The table gives volume per atom, formation energy and density for 13 crystals of space group P3m1, calculated with PBE in VASP 6.6.1.

<table>
<tr><th>crystal</th><th>volume per atom (Å³)</th><th>formation energy (eV/atom)</th><th>density (g/cm³)</th></tr>
<tr><td>TaAl2W</td><td>16.639</td><td>0.081</td><td>10.4</td></tr>
<tr><td>NbRuN2</td><td>12.604</td><td>-0.269</td><td>7.3</td></tr>
<tr><td>GaIn3Sb2As2</td><td>31.417</td><td>-0.167</td><td>5.3</td></tr>
<tr><td>Ge5Sn7</td><td>31.282</td><td>0.059</td><td>5.3</td></tr>
<tr><td>MnCdSe2</td><td>27.780</td><td>-0.503</td><td>4.9</td></tr>
<tr><td>AlGa5P2N4</td><td>14.336</td><td>-0.329</td><td>4.8</td></tr>
<tr><td>Cd3Sn3Se5S</td><td>32.931</td><td>-0.407</td><td>4.7</td></tr>
<tr><td>LiLaO2</td><td>16.904</td><td>-2.716</td><td>4.4</td></tr>
<tr><td>ZrNbSnS6</td><td>21.455</td><td>-0.729</td><td>4.3</td></tr>
<tr><td>Al2GaSb2P</td><td>26.809</td><td>-0.233</td><td>4.1</td></tr>
<tr><td>Rb5Hg3</td><td>63.156</td><td>-0.117</td><td>3.4</td></tr>
<tr><td>Al2CS</td><td>15.738</td><td>-0.475</td><td>2.6</td></tr>
<tr><td>Mg4As2S</td><td>27.558</td><td>-0.570</td><td>2.4</td></tr>
</table>

Volume per atom ranges from 12.604 Å³ for NbRuN2 to 63.156 Å³ for Rb5Hg3. In these data, volume per atom does not follow formation energy in any clear way.